This brief covers 12 crystals that contain gallium. Their formation energy, volume per atom and maximum atomic spin moment were calculated with PBE+U, run in VASP 6.6.1. The mean atomic mass column follows directly from each formula and was not calculated.

```
crystal              formation energy (eV/atom)  mean atomic mass (u)  volume per atom (Å³)  max. spin moment of an atom (μB)
Eu2Ga10Pd (I4/mmm)                       -0.442                  85.2                 20.49                               6.7
EuZn2GaGe (P4/nmm)                       -0.412                  85.0                 20.28                               6.7
NaMn2Ga3O8 (Pmna)                        -1.991                  33.6                 11.23                               4.0
Gd2Ga7Fe (P4mm)                          -0.370                  85.8                 19.16                               6.9
GaCoAg2F7 (Imma)                         -2.174                  43.4                 13.92                               2.8
EuY2Ga6Ni9 (P6/mmm)                      -0.513                  70.9                 15.29                               6.7
Li2GaFeF7 (Imma)                         -2.873                  24.8                 12.40                               3.8
GdGa3Os (Pm-3m)                          -0.451                 111.3                 18.10                               6.9
GaNi2SbO6 (R3)                           -1.737                  40.5                 10.67                               1.8
GaTl2NiF7 (Imma)                         -2.467                  60.9                 15.72                               1.9
GdAl4Ga2Fe6 (Immm)                       -0.355                  56.9                 14.20                               7.0
BaGaCoF7 (C2)                            -3.175                  39.9                 13.70                               2.8
```

Where the maximum atomic spin moment is larger, the formation energy is mostly higher too. For Li2GaFeF7 and GaNi2SbO6 the order is different: Li2GaFeF7 has the larger maximum atomic spin moment (3.8 μB versus 1.8 μB), while its formation energy (-2.873 eV/atom) is lower than that of GaNi2SbO6 (-1.737 eV/atom). GdGa3Os and EuZn2GaGe also run against the tendency. The maximum atomic spin moment of GdGa3Os is larger (6.9 μB versus 6.7 μB), but its formation energy is lower than that of EuZn2GaGe (-0.451 eV/atom versus -0.412 eV/atom). Splitting the table, the 4 crystals that contain fluorine give a mean formation energy of -2.672 eV/atom, and the rest give -0.784 eV/atom.